Computed distance to the site's neighbours and change in volume per atom of point defects in crystals that contain lead

The table below lists 9 point defects in crystals that contain lead with their distance to the site's neighbours and change in volume per atom. All of these values come from PET-OMat-S+D3(BJ) calculations run in UPET.

| crystal | crystal structure | defect | mean distance to neighbours (Å) | change in volume (%) |
|---|---|---|---|---|
| Si3Ge4Pb | Pm | 8.33% Bi | 2.79 | 3.02 |
| SiPbC2 | P3m1 | Al-doped, cell of 36 atoms | 2.10 | 0.74 |
| ZrTi2Pb3O9 | Pm | Nb-doped, cell of 30 atoms | 1.99 | 0.43 |
| PbTiO3 | P4mm | 12.5% Ga | 2.45 | 0.29 |
| ZrTiPb2O6 | P4mm | Al-doped, cell of 30 atoms | 1.82 | −0.50 |
| SnPb2I4Br2 | P3m1 | Te-doped, cell of 36 atoms | 3.11 | −0.63 |
| SnPbO2 | P4/nmm | 12.5% N, +1.6% biaxial strain in the (001) plane | 2.30 | −0.67 |
| SnPb3O6 | R-3 | 16.7% In | 2.19 | −1.65 |
| CsPbI3 | I4/mcm | 8.33% S | 2.64 | −4.14 |

The distance to the site's neighbours is largest for Te-doped SnPb2I4Br2 (3.11 Å) and smallest for Al-doped ZrTiPb2O6 (1.82 Å). Knowing the distance to the site's neighbours of a crystal here doesn't let you guess its change in volume per atom. There is no clear pattern between them. Group the crystals into those that contain oxygen, 5 of them, and the others. The mean distance to the site's neighbours is 2.15 Å for the first group and 2.66 Å for the second.